## Fermi velocity and net spin moment per atom for a set of elemental crystals

The following table gathers 6 elemental crystals, together with their Fermi velocity and net spin moment per atom as calculated at the PBE level in GPAW 26.7.0. All calculations start from structures that were relaxed with PBEsol in a previous step.

```
crystal  structure  mean Fermi velocity (×10⁵ m/s)  net moment per atom (μB)
Ni             fcc                           2.943                       0.6
Ni             hcp                           2.184                       0.6
Ni             bcc                           2.775                       0.5
Ni          P6/mmm                           1.614                       0.6
Co        P6_3/mmc                           3.347                       1.6
Fe             bcc                           4.212                       2.1
```

As for the net spin moment per atom, the two ends of the range are marked by Fe with 2.1 μB and by Ni (bcc) with 0.5 μB. If you plot the net spin moment per atom against the Fermi velocity, most points follow a rising trend, so a higher Fermi velocity usually means a larger net spin moment per atom. Contrary to this tendency, Ni (bcc) has a higher Fermi velocity than Ni (P6/mmm) (2.775 ×10⁵ m/s against 1.614 ×10⁵ m/s), while its net spin moment per atom is smaller (0.5 μB against 0.6 μB).